Calculated formation energies of crystals of space group P6_3mc

Calculated values of formation energies for 10 crystals of space group P6_3mc follow. Method: PBE. Program: CP2K. The mean atomic mass is taken from the formula, not from any calculation.

```
crystal  mean atomic mass (u)  formation energy (eV/atom)
NbBC2                   31.93                        0.51
TaBC2                   53.95                        0.46
VBC2                    21.44                        0.38
NbTlSi2                 88.36                        0.26
GaTlBiI                152.50                       -0.07
TiCuSn                  76.71                       -0.17
ScTaFe4                 74.88                       -0.20
La7Pt3                 155.76                       -0.74
ScAuGe                 104.85                       -0.75
YAuGe                  119.50                       -0.87
```

The highest formation energy belongs to NbBC2 (0.51 eV/atom), the lowest formation energy to YAuGe (-0.87 eV/atom). Crystals with a higher formation energy mostly have a lower mean atomic mass.

The tendency fails for NbTlSi2 compared with ScTaFe4: formation energy 0.26 eV/atom against -0.20 eV/atom, yet mean atomic mass 88.36 u against 74.88 u, so its mean atomic mass is higher despite its higher formation energy. The formation energy shows no steady trend down the group: VBC2 0.38 eV/atom, NbBC2 0.51 eV/atom, TaBC2 0.46 eV/atom. Of the crystals, 3 contain boron. Their mean formation energy is 0.45 eV/atom, against -0.36 eV/atom for the rest.